### Crystals that contain cobalt: maximum atomic spin moments

This table contains calculated values of maximum atomic spin moments for 12 crystals that contain cobalt. The calculations used WC and were carried out in SIESTA. Structures used in these calculations had been relaxed with PBEsol. Mean atomic masses are obtained from the formulas, not from the calculations.

```
crystal      structure  mean atomic mass (u)  max. spin moment of an atom (μB)
Co2NiRh3           R32                    81                              1.87
Al3CoNi2        P4/mmm                    43                              0.33
Co5PdSi5Ge        Pmm2                    51                              0.51
CoF2            rutile                    32                              2.68
Co3Rh            P-6m2                    70                              1.71
Fe2CoPd2          I4mm                    77                              2.89
Hf3Co3Si2Ge        P-6                    93                              0.05
TaAl2Co3            Cm                    69                              0.38
MnFeCoNi9         Amm2                    58                              3.14
ZnCoTe2          P-4m2                    95                              1.76
Nb2Co2CuAg        Pmna                    79                              0.63
HfMnCo            Imma                    97                              1.00
```

No clear relation between maximum atomic spin moment and mean atomic mass is seen in this table. Of all entries, MnFeCoNi9 has the largest maximum atomic spin moment, 3.14 μB, and Hf3Co3Si2Ge the smallest, 0.05 μB.

Synthesizability is outside the scope of these calculations, and some of the crystals exist only on paper.